**Computed density, formation energy and Fermi velocity for crystals of two elements**

Using VASP, the density, formation energy and Fermi velocity of 13 crystals of two elements were calculated with SCAN. The results are tabulated below.

```
crystal	density (g/cm³)	formation energy (eV/atom)	mean Fermi velocity (×10⁵ m/s)
IrRu (P4/mmm)	18.1	-0.082	7.66
TaRh (P4/nmm)	14.9	-0.469	3.71
TaPd (CsCl type)	14.7	0.014	4.15
TaCu (WC type)	13.7	0.255	5.24
TaAs (P6_3/mmc)	10.1	0.113	5.19
Cu3Sn (Fm-3m)	9.3	0.065	13.11
InBi (NiAs type)	8.8	0.033	8.36
MgAg3 (Cu3Au type)	8.5	-0.159	12.77
HfSi2 (I4/mmm)	8.3	-0.265	6.16
RuSi (rock salt)	7.7	0.080	3.78
Li3Au (Fm-3m)	6.1	-0.511	7.82
Ge3C (P3m1)	5.5	0.595	4.49
TiN (rock salt)	5.4	-1.994	7.38
```

Cu3Sn shows the highest Fermi velocity of the table and TaRh the lowest. No clear relation between the Fermi velocity and the formation energy is seen in this table. The 4 crystals that contain tantalum have a mean Fermi velocity of 4.57 ×10⁵ m/s, against 7.95 ×10⁵ m/s for the remaining crystals.